Using the unnamed code, the distance to the site's neighbours, change in volume per atom, density of states near the Fermi level and maximum atomic spin moment of 13 point defects in crystals that contain iron were calculated with r2SCAN+rVV10. The results are set out in the table below.

\begin{tabular}{lrrrrrr}
\hline
crystal & crystal structure & defect & mean distance to neighbours (Å) & change in volume (\%) & DOS within 0.4 eV of the Fermi level (states/eV per atom) & max. spin moment of an atom (μB) \\
\hline
GaFe3 & Fm-3m & 12.5\% Sn & 2.5904 & 1.57 & 0.75 & 2.73 \\
FeGe2 & I4/mcm & As-doped, cell of 24 atoms & 2.9115 & 0.96 & 0.41 & 2.01 \\
Fe4Co3Ni & Im-3m & Zn-doped, cell of 32 atoms & 2.4805 & 0.79 & 0.62 & 3.10 \\
Fe3Ge & Fm-3m & Sb-doped, cell of 32 atoms & 2.5682 & 1.98 & 0.76 & 2.74 \\
Fe5SiB2 & I4/mcm & C-doped, cell of 32 atoms & 2.1177 & -0.14 & 0.53 & 2.62 \\
FeSi & CsCl type & Co-doped, cell of 32 atoms & 2.3577 & 0.24 & 0.23 & 0.91 \\
FeCo2Si & Heusler & Cu-doped, cell of 32 atoms & 2.4354 & 0.39 & 0.32 & 3.12 \\
Fe & bcc & Pd-doped, cell of 32 atoms & 2.5340 & 1.11 & 0.68 & 2.87 \\
MnAl2FeRh4 & P4/mmm & Co-doped, cell of 32 atoms & 2.5842 & -0.58 & 0.23 & 3.90 \\
Fe2B & I4/mcm & C-doped, cell of 24 atoms & 2.1647 & -0.34 & 0.46 & 2.51 \\
FeNi3 & Cu3Au type & Ta-doped, cell of 32 atoms & 2.5302 & 1.67 & 0.59 & 3.30 \\
FeCo2Ge & Heusler & Ga-doped, cell of 32 atoms & 2.4754 & -0.34 & 0.21 & 3.12 \\
FePt3 & P4/mmm & Mn-doped, cell of 32 atoms & 2.7551 & 0.25 & 0.69 & 4.20 \\
\hline
\end{tabular}

Looking down the column for change in volume per atom, we find the largest value for Sb-doped Fe3Ge (1.98 %) and the smallest for Co-doped MnAl2FeRh4 (-0.58 %). Crystals with a higher density of states near the Fermi level mostly have a larger change in volume per atom as well. Not every pair fits, however. For C-doped Fe5SiB2 and Cu-doped FeCo2Si the density of states near the Fermi level is 0.53 states/eV per atom and 0.32 states/eV per atom, and the change in volume per atom is -0.14 % and 0.39 %, so the higher density of states near the Fermi level here goes with the smaller change in volume per atom.